Results for formation energy and mean nearest-neighbour distance of crystals that contain nitrogen

In the table that follows, 18 crystals that contain nitrogen are listed together with their formation energy and mean nearest-neighbour distance, as calculated with PBEsol in the unnamed plane-wave code.

| crystal | structure | formation energy (eV/atom) | mean nearest-neighbour distance (Å) |
|---|---|---|---|
| ScIn4SbAs5N | P3m1 | -0.044 | 2.5223 |
| AlInSbN | Cm | -0.191 | 2.1740 |
| ZrHfCN | R3m | -1.489 | 2.2827 |
| Al6PN5 | P3m1 | -1.152 | 1.9324 |
| ScCu2N2Cl | P-6m2 | -0.372 | 2.0774 |
| Zr4CN3 | C2/m | -1.610 | 2.2747 |
| Zr4VCr2N7 | C2/m | -1.330 | 2.1344 |
| Gd2I2NCl | P-4m2 | -1.236 | 2.8595 |
| W2N | P-31m | -0.178 | 2.0629 |
| AlNiBN | P4/nmm | -0.401 | 1.6761 |
| Ti3Cr2N5 | C2/m | -1.381 | 2.0154 |
| Ta2VCN2 | Amm2 | -0.953 | 1.9954 |
| Hg3BN3 | P4/mmm | 0.694 | 1.9510 |
| ZrHf3N4 | C2/m | -1.895 | 2.2441 |
| Ta2W3CN4 | I4/mmm | -0.469 | 2.1354 |
| GaHg3N | Pm-3m | 0.772 | 2.5369 |
| ZrHf3W2N6 | R3 | -1.116 | 2.2165 |
| Zr4Ta3VC4N4 | P3m1 | -0.777 | 2.2203 |

For these crystals, knowledge of the mean nearest-neighbour distance gives no clear indication of the formation energy. When the 6 crystals that contain zirconium are taken separately, their formation energies average -1.370 eV/atom. The other crystals average -0.409 eV/atom.